### Crystals that contain ruthenium: Fermi velocity and density of states near the Fermi level

The table lists the Fermi velocity and density of states near the Fermi level of 14 crystals that contain ruthenium, calculated with LDA in Quantum ESPRESSO. Unlike the other values, the mean atomic mass comes directly from the formula.

```
crystal    structure  mean atomic mass (u)  mean Fermi velocity (×10⁵ m/s)  DOS within 0.2 eV of the Fermi level (states/eV per atom)
TiRuCN        P4/mmm                  43.7                           3.352                                                      0.848
Al2Ru         P4/mmm                  51.7                           8.558                                                      0.348
RuSi2       fluorite                  52.4                           5.771                                                      0.725
NbRuN2          R-3m                  55.5                           5.733                                                      0.411
RuMoN2        P4/mmm                  56.3                           3.447                                                      0.836
LiGa2Ru      Heusler                  61.9                           7.325                                                      0.400
NiRu            C2/m                  79.9                           3.423                                                      1.110
GaRu       CsCl type                  85.4                           5.038                                                      0.845
NbRu       CsCl type                  97.0                           3.539                                                      1.488
Ru3Mo          P-6m2                  99.8                           4.928                                                      0.918
TiAgIrRu        P3m1                 112.3                           2.586                                                      1.293
NiIrRu2        P-6m2                 113.3                           4.140                                                      1.005
TaRu3     Cu3Au type                 121.0                           5.058                                                      1.058
IrRu           P-3m1                 146.6                           5.512                                                      0.826
```

Density of states near the Fermi level and Fermi velocity mostly change in opposite directions, with higher densities of states near the Fermi level going along with lower Fermi velocities. TaRu3 and RuMoN2 go against this. TaRu3 has the higher density of states near the Fermi level (1.058 states/eV per atom against 0.836 states/eV per atom), yet its Fermi velocity, 5.058 ×10⁵ m/s, is higher than that of RuMoN2, 3.447 ×10⁵ m/s. Al2Ru and TiAgIrRu mark the two ends of the range in Fermi velocity, with 8.558 ×10⁵ m/s and 2.586 ×10⁵ m/s.